Below are the minimum direct gap and mean nearest-neighbour distance of 10 films with (010) faces that contain selenium. None of these numbers comes from experiment. They were all calculated in GPAW 26.7.0 at the PBEsol level.

```
crystal            crystal structure                     film  minimum direct gap (eV)  mean nearest-neighbour distance (Å)
ZnCd3Se2S2(010)                   Cm                    6.2 Å                    1.979                               2.4212
Ga2SeS2(010)                      Cc                   13.1 Å                    1.481                               2.3129
Ge2SeS(010)                       Cm                    5.8 Å                    0.753                               2.4034
BaTiAg2Se4(010)                 I222                    7.5 Å                    1.276                               2.5389
Ca2Ge2Te3Se3(010)                 Cm                    4.8 Å                    1.255                               2.6291
Cd5Te4Se(010)                    R3m                    4.5 Å                    1.948                               2.6827
Ge2SnSe3(010)                     Cm                    6.0 Å                    0.605                               2.5284
Rb2CaHfSe4(010)                 C2/m                    8.1 Å                    2.162                               2.7952
Ga4TeSe5(010)                      –  12 Å, Te at the surface                    1.302                               2.4010
GeSe2(010)                      Fdd2                   15.7 Å                    1.327                               2.3813
```

In this set, Rb2CaHfSe4(010) has the largest minimum direct gap: 2.162 eV. Ge2SnSe3(010) lies at the other end, with 0.605 eV. Look at the minimum direct gap and mean nearest-neighbour distance columns side by side. No clear trend appears in this set. Now group the crystals. Take the 4 that contain germanium. Their minimum direct gap averages 0.985 eV. For the rest, the average is 1.691 eV.